The table below lists minimum direct gap, surface energy and ionisation energy for 16 films with (11-20) faces, all calculated with r2SCAN in GPAW 26.7.0.

```
crystal           crystal structure   film  minimum direct gap (eV)  surface energy (J/m²)  ionisation energy (eV)
HgCdTe2(11-20)                  R3m  9.4 Å                      1.3                    0.2                    5.35
SnPb2Se3(11-20)               P-3m1  8.6 Å                      1.2                    0.2                    4.55
CdHgSeS(11-20)                  R3m  4.3 Å                      1.9                    0.3                    5.86
ZnHgSeS(11-20)                  R3m  6.0 Å                      1.8                    0.3                    5.92
Zn2CdSe3(11-20)                P3m1  4.1 Å                      2.6                    0.3                    6.06
MgCdTe2(11-20)                 P3m1  6.9 Å                      2.6                    0.3                    5.88
Ca2TeSe(11-20)                  R3m  7.1 Å                      2.7                    0.4                    5.06
Mg3Se2S(11-20)                 P3m1  4.1 Å                      3.4                    0.5                    6.36
AlIn2Sb3(11-20)                P3m1  9.1 Å                      1.4                    0.5                    4.92
MgZnSeS(11-20)                  R3m  6.0 Å                      3.1                    0.5                    6.21
In3AsP2(11-20)                 P3m1  4.2 Å                      2.1                    0.5                    5.51
GaInAs2(11-20)                 P3m1  6.2 Å                      1.5                    0.6                    5.48
AlGaInAs3(11-20)               P3m1  8.2 Å                      1.7                    0.7                    5.37
Al2SbAs(11-20)                 P3m1  6.3 Å                      1.2                    0.7                    5.36
CsLuS2(11-20)                  R-3m  6.0 Å                      2.2                    0.7                    4.01
BaAgAs(11-20)              P6_3/mmc  9.0 Å                      0.7                    0.8                    3.41
```

On the whole, the ionisation energy follows the minimum direct gap: a crystal with a larger minimum direct gap usually has a higher ionisation energy. The tendency does not hold for Ca2TeSe(11-20) compared with ZnHgSeS(11-20). Although the minimum direct gap of Ca2TeSe(11-20) is larger, at 2.7 eV against 1.8 eV, its ionisation energy of 5.06 eV is lower than the 5.92 eV of ZnHgSeS(11-20). For the ionisation energy, the extremes are Mg3Se2S(11-20) (6.36 eV) and BaAgAs(11-20) (3.41 eV).